**Crystals of space group R-3m that contain sulfur compared by density and minimum optical phonon frequency**

Here are 8 crystals of space group R-3m that contain sulfur, with their density and minimum optical phonon frequency as calculated with PBE using Quantum ESPRESSO.

| crystal | density (g/cm³) | min. optical phonon at Γ (cm⁻¹) |
|---|---|---|
| ZnPbS2 | 6.5 | -52.71 |
| PbSnS2 | 6.2 | -29.53 |
| Pb2TeS | 7.7 | 19.02 |
| Pb2SeS | 7.7 | 32.17 |
| PtPb3S8 | 5.7 | 40.69 |
| PtSn3S8 | 4.7 | 67.61 |
| KYS2 | 3.0 | 99.58 |
| MgCdS2 | 4.3 | 106.51 |

For density, the 5 crystals that contain lead average 6.8 g/cm³, against 4.0 g/cm³ for the others. Where the density is higher, the minimum optical phonon frequency is mostly lower. Pb2SeS and PbSnS2 go against this tendency. Pb2SeS has the higher density (7.7 g/cm³ against 6.2 g/cm³), yet its minimum optical phonon frequency is higher than that of PbSnS2: 32.17 cm⁻¹ compared with -29.53 cm⁻¹.

As a rule, PBE gives volumes a little larger than measured, and densities correspondingly a little too low. Any negative entry among these phonon frequencies should be read as an imaginary frequency. Its presence tells us that the crystal, arranged this way, is not stable.